# Table of lattice parameter a and density for crystals of space group Pmm2 that contain tungsten

This table holds calculated lattice parameter a and density for 11 crystals of space group Pmm2 that contain tungsten, obtained with LDA in SIESTA 5.4.2. The mean atomic mass needed no calculation beyond the formula.

```
crystal     a (Å)  mean atomic mass (u)  density (g/cm³)
NiW        2.6103                   121             15.7
TiWN2      2.7583                    65             11.3
ZrWC2      2.8461                    75             10.8
W3MoS8     3.1311                    75              7.4
TaNbW2S8   3.1989                    75              7.1
TaWMo2Se8  3.3062                    99              8.3
NbWMo2Se8  3.3111                    92              7.7
ReWMo2Te8  3.4589                   132              9.1
WMo3Te8    3.4992                   124              8.5
Zr2TiWSi4  3.5980                    66              6.9
WMoO6      3.7480                    47              5.8
```

On the whole, the density fell as the lattice parameter a rose, though not in every case. This did not hold for ReWMo2Te8 and W3MoS8. ReWMo2Te8 had a larger lattice parameter a (3.4589 Å, against 3.1311 Å for W3MoS8), and yet its density was higher: 9.1 g/cm³ against 7.4 g/cm³.